Crystals of space group R3m that contain tellurium compared by volume per atom, maximum atomic spin moment and density of states near the Fermi level

For 7 crystals of space group R3m that contain tellurium, the volume per atom, maximum atomic spin moment and density of states near the Fermi level listed here come from calculations with rev-vdW-DF2, carried out in VASP. The mean atomic mass listed in the table is not a result of the calculations. It follows directly from the chemical formula.

| crystal | volume per atom (Å³) | mean atomic mass (u) | max. spin moment of an atom (μB) | DOS within 0.2 eV of the Fermi level (states/eV per atom) |
|---|---|---|---|---|
| V2TeSe2 | 21.1 | 77 | 2.0 | 1.234 |
| VSnBiTe4 | 30.1 | 127 | 2.2 | 0.513 |
| CrPtTeS | 22.0 | 102 | 2.6 | 0.501 |
| FeBiSbTe4 | 29.8 | 128 | 3.0 | 0.769 |
| MnPtTeS | 21.5 | 102 | 3.1 | 0.444 |
| MnNiTe2 | 23.1 | 92 | 3.2 | 0.474 |
| MnGe2Te4 | 26.8 | 102 | 3.3 | 0.440 |

There is a general trend linking the two properties. Crystals whose maximum atomic spin moment is larger mostly have a density of states near the Fermi level that is lower. The comparison between FeBiSbTe4 and VSnBiTe4 breaks the pattern. The maximum atomic spin moment is 3.0 μB for FeBiSbTe4 and 2.2 μB for VSnBiTe4, but the density of states near the Fermi level of FeBiSbTe4, 0.769 states/eV per atom, is higher than the 0.513 states/eV per atom found for VSnBiTe4. V2TeSe2 has the smallest maximum atomic spin moment in the table (2.0 μB), and MnGe2Te4 the largest (3.3 μB). Among the 3 entries that contain manganese, the mean maximum atomic spin moment is 3.2 μB, while for the others it is 2.5 μB.